Band gaps of crystals that contain barium

This table holds band gaps for 14 crystals that contain barium. The calculations used optB88-vdW as implemented in CP2K 2026.2. All crystal structures had been relaxed with PBE before these calculations. The mean atomic mass was not computed. It is taken from each formula.

```json
[
  {"crystal": "BaHfH6", "structure": "R-3m", "band gap (eV)": 0.00, "mean atomic mass (u)": 40},
  {"crystal": "BaZrSe3", "structure": "P6_3/mmc", "band gap (eV)": 0.00, "mean atomic mass (u)": 93},
  {"crystal": "BaZrS3", "structure": "P6_3/mmc", "band gap (eV)": 0.00, "mean atomic mass (u)": 65},
  {"crystal": "BaZrAl4Au4", "structure": "P4mm", "band gap (eV)": 0.00, "mean atomic mass (u)": 112},
  {"crystal": "BaZrTe3", "structure": "P6_3/mmc", "band gap (eV)": 0.00, "mean atomic mass (u)": 122},
  {"crystal": "BaSnO3", "structure": "cubic perovskite", "band gap (eV)": 0.27, "mean atomic mass (u)": 61},
  {"crystal": "BaSrTi2O6", "structure": "P4/mmm", "band gap (eV)": 1.79, "mean atomic mass (u)": 42},
  {"crystal": "Ba2ZnMoO6", "structure": "Fm-3m", "band gap (eV)": 2.28, "mean atomic mass (u)": 53},
  {"crystal": "BaSrO2", "structure": "P4/mmm", "band gap (eV)": 2.31, "mean atomic mass (u)": 64},
  {"crystal": "BaTiO3", "structure": "R3m", "band gap (eV)": 2.60, "mean atomic mass (u)": 47},
  {"crystal": "BaZrO3", "structure": "cubic perovskite", "band gap (eV)": 3.12, "mean atomic mass (u)": 55},
  {"crystal": "BaZr2PbO6", "structure": "Pmm2", "band gap (eV)": 3.34, "mean atomic mass (u)": 62},
  {"crystal": "BaI2", "structure": "Pnma", "band gap (eV)": 3.77, "mean atomic mass (u)": 130},
  {"crystal": "BaClF", "structure": "P4/nmm", "band gap (eV)": 5.43, "mean atomic mass (u)": 64}
]
```

We see no clear link between the band gap and the mean atomic mass here.

Calculations like these cannot tell whether each crystal can be made. Some of them exist only on paper.